# A computational survey of orbital moment of the most magnetic element, mean nearest-neighbour distance and magnetocrystalline anisotropy energy in crystals of space group P4/mmm that contain cobalt

The table gives the orbital moment of the most magnetic element, mean nearest-neighbour distance and magnetocrystalline anisotropy energy of 6 crystals of space group P4/mmm that contain cobalt, all of which I computed at the PBEsol level using VASP.

| crystal | orbital moment of the most magnetic element (μB) | mean nearest-neighbour distance (Å) | magnetic anisotropy, positive for an easy axis (meV/atom) |
|---|---|---|---|
| Co2NiIr | 0.0888 | 2.4834 | −0.1386 |
| Sc2CoPb | 0.0347 | 2.8048 | −0.0002 |
| Sc2CoSn | 0.0359 | 2.7975 | 0.0013 |
| MnFe2Co | 0.0485 | 2.4105 | 0.0085 |
| FeCo2Ni | 0.0450 | 2.4448 | 0.0160 |
| Mn4Al5Co | 0.0298 | 2.5303 | 0.1216 |

Crystals with a higher orbital moment of the most magnetic element tend to have a smaller mean nearest-neighbour distance. Compare Co2NiIr and MnFe2Co. The orbital moment of the most magnetic element of Co2NiIr is higher (0.0888 μB against 0.0485 μB), but its mean nearest-neighbour distance is larger (2.4834 Å against 2.4105 Å), contrary to the tendency. In terms of mean nearest-neighbour distance, Sc2CoPb (2.8048 Å) and MnFe2Co (2.4105 Å) mark the two ends of the set.